Below, band gap and mean nearest-neighbour distance for 9 crystals that contain zirconium. All of it was calculated in the unnamed plane-wave code at the PBE+U level.

| crystal | structure | band gap (eV) | mean nearest-neighbour distance (Å) |
|---|---|---|---|
| Sr2ZrTiO6 | P4/mmm | 2.36 | 2.160 |
| LiLaZrTiO6 | P2/m | 2.31 | 2.102 |
| Sr2ZrNbO6 | P4/mmm | 0.00 | 2.215 |
| Ba2ZrHfO6 | P4/mmm | 3.29 | 2.280 |
| Zr2TiSiO8 | Cmm2 | 2.35 | 1.912 |
| Ce3ZrO8 | C2/c | 2.15 | 2.192 |
| Li2ZrWO6 | P4/m | 2.18 | 2.033 |
| Ca2ZrTiO6 | I4/m | 3.23 | 2.082 |
| Sr2ZrTiO6 | I4/m | 2.96 | 2.126 |

Ba2ZrHfO6 has the largest band gap in the table, 3.29 eV, while Sr2ZrNbO6 has the smallest, 0.00 eV. There is no clear pattern between mean nearest-neighbour distance and band gap across these crystals.